Fermi velocities of crystals of two elements

We look at the Fermi velocities of 13 crystals of two elements. The numbers are calculated, not measured. The method is PW91, and the program is FLEUR. These calculations use structures that were relaxed with r2SCAN. The column for mean atomic mass comes from the chemical formula alone.

\begin{tabular}{lrr}
\hline
crystal & mean Fermi velocity (×10⁵ m/s) & mean atomic mass (u) \\
\hline
AlP2 (P6/mmm) & 11.7 & 30 \\
NbN (rock salt) & 8.2 & 53 \\
WN (rock salt) & 8.1 & 99 \\
ZrC2 (P6/mmm) & 8.0 & 38 \\
ZrAl2 (P6/mmm) & 6.3 & 48 \\
TiGe2 (Immm) & 5.4 & 64 \\
SrGa2 (P6/mmm) & 5.4 & 76 \\
WN (zinc blende) & 4.8 & 99 \\
SnS (P4\_2/mmc) & 4.4 & 75 \\
SrB2 (P6/mmm) & 3.9 & 36 \\
NbN (zinc blende) & 3.6 & 53 \\
NbN (wurtzite) & 3.1 & 53 \\
ZrF2 (I4/mmm) & 2.7 & 43 \\
\hline
\end{tabular}

Of all crystals in the table, AlP2 has the highest Fermi velocity, at 11.7 ×10⁵ m/s. The lowest Fermi velocity belongs to ZrF2, at 2.7 ×10⁵ m/s. For these crystals, the Fermi velocity and the mean atomic mass appear unrelated.